### Project table of crystals of space group Fm-3m with density, mean nearest-neighbour distance and density of states near the Fermi level

This table holds the density, mean nearest-neighbour distance and density of states near the Fermi level for 19 crystals of space group Fm-3m. None of it is measured: the numbers were computed with PBEsol, using GPAW 26.7.0.

| crystal | density (g/cm³) | mean nearest-neighbour distance (Å) | DOS within 0.2 eV of the Fermi level (states/eV per atom) |
|---|---|---|---|
| TiSnH6 | 2.743 | 1.86 | 0.84 |
| Sr2CoMoO6 | 5.902 | 2.09 | 0.41 |
| Ca2ReWO6 | 7.569 | 2.11 | 0.29 |
| Ba2WMoO6 | 8.278 | 2.16 | 0.36 |
| YH3 | 4.636 | 2.20 | 0.09 |
| TiNbCl6 | 2.719 | 2.37 | 0.60 |
| Fe3Si | 7.573 | 2.41 | 0.82 |
| HfNbCl6 | 3.502 | 2.42 | 0.65 |
| MnFeNi6 | 8.914 | 2.48 | 0.79 |
| FeCu7 | 9.022 | 2.54 | 0.90 |
| V3Ru | 8.127 | 2.56 | 0.56 |
| NaSr2NbS6 | 3.428 | 2.61 | 0.79 |
| NaSr2TaS6 | 4.037 | 2.61 | 0.78 |
| Ba2NiMoSe6 | 6.289 | 2.63 | 0.82 |
| FeW3 | 17.250 | 2.67 | 0.61 |
| Zn7Mo | 8.187 | 2.71 | 0.30 |
| AlW3 | 15.630 | 2.71 | 0.82 |
| Au3Si | 15.122 | 2.81 | 0.18 |
| ScPb2PTe6 | 6.818 | 2.85 | 0.43 |

Plotting the density against the density of states near the Fermi level for this set gives no clear pattern. For TiNbCl6 the density of states near the Fermi level is 0.60 states/eV per atom and the density is 2.719 g/cm³. For FeW3 the density of states near the Fermi level is almost the same, 0.61 states/eV per atom, but the density is 17.250 g/cm³. The highest density of states near the Fermi level belongs to FeCu7, with 0.90 states/eV per atom, and the lowest density of states near the Fermi level to YH3, with 0.09 states/eV per atom.